# Table of calculated bulk modulus, mean nearest-neighbour distance and elastic constant C11: crystals that contain antimony

This table gives calculated values, not measured ones: the bulk modulus, mean nearest-neighbour distance and elastic constant C11 of 12 crystals that contain antimony, obtained with PET-OMat-S+D3(BJ) in UPET 0.3.1.

| crystal | bulk modulus (GPa) | mean nearest-neighbour distance (Å) | C11 (GPa) |
|---|---|---|---|
| Al6GaSbAs6 (R3m) | 67.53 | 2.466 | 122.80 |
| Al2SbAs (P3m1) | 61.56 | 2.517 | 105.87 |
| Ga5InSb3As3 (P3m1) | 54.80 | 2.549 | 96.33 |
| Ca3SbN (Pm-3m) | 62.82 | 2.601 | 139.90 |
| AlIn3Sb3As (R3m) | 47.55 | 2.641 | 82.32 |
| LuNiSb (half-Heusler) | 103.66 | 2.676 | 215.08 |
| InAlSb2 (P-4m2) | 45.49 | 2.717 | 79.82 |
| GaIn2Sb3 (I-4m2) | 44.36 | 2.754 | 76.15 |
| BiSbSeS2 (R3m) | 34.54 | 2.787 | 81.65 |
| SbAsTe2S (R3m) | 40.08 | 2.836 | 80.22 |
| MnBiSbTe4 (R3m) | 38.07 | 2.955 | 66.09 |
| BiSbI6 (R-3) | 11.32 | 3.039 | 25.85 |

Of all entries, LuNiSb reaches the highest elastic constant C11 (215.08 GPa), while BiSbI6 shows the lowest (25.85 GPa). Ranking the crystals by bulk modulus and by elastic constant C11 gives broadly similar orders, with a higher bulk modulus usually meaning a higher elastic constant C11. GaIn2Sb3 departs from this tendency: its bulk modulus is higher than that of BiSbSeS2 (44.36 GPa against 34.54 GPa), yet its elastic constant C11 is lower (76.15 GPa against 81.65 GPa). The 3 crystals that contain bismuth have a mean elastic constant C11 of 57.86 GPa, the others a mean of 110.94 GPa.